Calculations with PBE, carried out in GPAW 26.7.0 with local orbitals, provided the Fermi velocity and density of states near the Fermi level of the 14 crystals of two elements given in the table. The crystal structures were relaxed beforehand with PBEsol. The mean atomic mass is given for reference and is derived from the chemical formula alone.

```
crystal           mean Fermi velocity (×10⁵ m/s)  mean atomic mass (u)  DOS within 0.2 eV of the Fermi level (states/eV per atom)
BP (NiAs type)                            10.552                  20.9                                                      0.261
CoSi (NiAs type)                           5.409                  43.5                                                      0.492
TiAl (WC type)                             3.012                  37.4                                                      1.197
MnCo (CsCl type)                           3.096                  56.9                                                      0.855
Li2Pt (P6/mmm)                             8.277                  69.7                                                      0.226
FeCo (CsCl type)                           3.599                  57.4                                                      0.815
CoSi (CsCl type)                           2.540                  43.5                                                      0.846
ScBi (rock salt)                           6.285                 127.0                                                      0.190
PtSn2 (fluorite)                           8.926                 144.2                                                      0.340
FePd (CsCl type)                           2.873                  81.1                                                      1.389
TaN (NiAs type)                            5.476                  97.5                                                      0.228
Ta2C (CdI2 type)                           4.490                 124.6                                                      0.231
HgTe (I-4m2)                              11.154                 164.1                                                      0.385
Ti2O (CdI2 type)                           3.704                  37.2                                                      0.362
```

- The highest density of states near the Fermi level in the table is found for FePd, at 1.389 states/eV per atom, and the lowest for ScBi, at 0.190 states/eV per atom.
- Where the Fermi velocity is higher, the density of states near the Fermi level is mostly lower.
- An exception to this trend is HgTe: its Fermi velocity is higher than that of TaN (11.154 ×10⁵ m/s vs 5.476 ×10⁵ m/s), yet its density of states near the Fermi level is higher (0.385 states/eV per atom vs 0.228 states/eV per atom).